### Calculated maximum shift of a host atom and outward shift of the neighbours of point defects in crystals that contain lithium

The table below lists the maximum shift of a host atom and outward shift of the neighbours of 17 point defects in crystals that contain lithium, which we calculate with PET-OMat-S in UPET.

| crystal | crystal structure | defect | max. shift of a host atom (Å) | mean outward shift of neighbours (Å) |
|---|---|---|---|---|
| Li2AlGaGe2 | R3m | Al-on-Ga antisite, cell of 24 atoms | 0.014 | -0.01 |
| LiO | P6_3/mmc | Li vacancy (site 2 of 2), cell of 31 atoms | 0.112 | 0.02 |
| Na2Li4HgPb | P4/mmm | Li-on-Hg antisite, cell of 32 atoms | 0.118 | 0.07 |
| KLiHfN2 | P-4m2 | Li vacancy, cell of 29 atoms | 0.122 | 0.11 |
| LiHg3 | P6_3/mmc | Li vacancy, cell of 23 atoms | 0.133 | -0.03 |
| SrLiN | P4_2/mmc | N vacancy, cell of 23 atoms | 0.146 | 0.09 |
| Li2MnNiO4 | I-4m2 | Ni-on-Mn antisite, cell of 32 atoms | 0.160 | 0.08 |
| Li12WMoN8 | P-4m2 | N vacancy (next to 6 Li and 1 Mo), cell of 43 atoms | 0.160 | 0.11 |
| LiF | rock salt | F vacancy, cell of 53 atoms | 0.177 | 0.18 |
| LiC | Immm | Li vacancy, −1% biaxial strain in the (001) plane, cell of 63 atoms | 0.247 | 0.10 |
| LiGaSe2 | R3m | Li vacancy, cell of 27 atoms | 0.259 | -0.19 |
| BaLiAgGeSe4 | I-4 | Li vacancy, cell of 31 atoms | 0.272 | 0.05 |
| Li2CuS2 | P-4m2 | Cu vacancy, cell of 29 atoms | 0.401 | 0.30 |
| Li3Mg2 | C2/m | Mg vacancy, cell of 34 atoms | 0.427 | -0.06 |
| Li2Ga | Cmcm | Li vacancy (14-fold site), cell of 35 atoms | 0.703 | -0.13 |
| SrLi3GaTe4 | P-43m | Ga-on-Te antisite, cell of 36 atoms | 0.872 | 0.49 |
| Li3N | P6/mmm | N vacancy, cell of 31 atoms | 0.971 | 0.16 |

We find no clear link between maximum shift of a host atom and outward shift of the neighbours in these data. For maximum shift of a host atom, the values run between 0.014 Å for the Al-on-Ga antisite in Li2AlGaGe2 and 0.971 Å for the N vacancy in Li3N.